Given below: minimum direct gap and electron affinity of 9 films with (010) faces. All values were calculated with SCAN, using VASP 6.6.1. All structures were first relaxed with PBEsol.

```
crystal          crystal structure              film  minimum direct gap (eV)  electron affinity (eV)
SiGe(010)                     Imm2  12.9 Å, H-capped                      0.9                    3.89
TiO2(010)                     Pbcn            11.0 Å                      3.0                    4.50
Sc3AlN4(010)                P2_1/m             6.2 Å                      1.8                    2.27
NaLiSb2Se4(010)                 Cm            14.3 Å                      0.4                    4.54
GaIn3N4(010)                    Cm             5.2 Å                      0.7                    4.80
CsI3(010)                     Pnma            10.2 Å                      2.1                    3.75
Cu2GeSe3(010)                   Cc            17.6 Å                      0.2                    4.84
Zn3Hg2SeS4(010)               Imm2             5.9 Å                      1.4                    4.16
Rb2S(010)                     Pnma             5.0 Å                      1.6                    0.69
```

The largest minimum direct gap belongs to TiO2(010), at 3.0 eV. The smallest belongs to Cu2GeSe3(010), at 0.2 eV. Minimum direct gap and electron affinity mostly run opposite: a larger minimum direct gap usually means a smaller electron affinity. Counterexample: TiO2(010) and Rb2S(010). Minimum direct gap: 3.0 eV and 1.6 eV. Electron affinity: 4.50 eV and 0.69 eV. So TiO2(010) has the larger minimum direct gap and yet the larger electron affinity. The 3 crystals that contain selenium have a mean minimum direct gap of 0.7 eV, the others one of 1.7 eV.